Minimum direct gap, in-plane Young's modulus and electron affinity across single layers

Calculated minimum direct gap, in-plane Young's modulus and electron affinity for 9 single layers follow. Method: WC, program: SIESTA.

```
crystal    minimum direct gap (eV)  in-plane Young's modulus (N/m)  electron affinity (eV)
BP                           0.916                           128.7                     4.3
PbSe                         1.298                            53.4                     3.2
BSb                          0.420                            86.6                     4.1
ZnCl2                        5.077                            40.9                     2.7
GeSe                         1.045                            46.6                     3.5
BiSbTeSe2                    1.216                            59.9                     4.9
BAs                          0.878                           111.5                     4.1
CdCl2                        4.227                            27.5                     3.6
BN                           4.525                           274.5                     1.5
```

Electron affinity and minimum direct gap tend to move in opposite directions: where electron affinity is larger, minimum direct gap is usually smaller. Compare BiSbTeSe2 and BSb: electron affinity is 4.9 eV and 4.1 eV, minimum direct gap is 1.216 eV and 0.420 eV. So BiSbTeSe2 has the larger electron affinity but the larger minimum direct gap.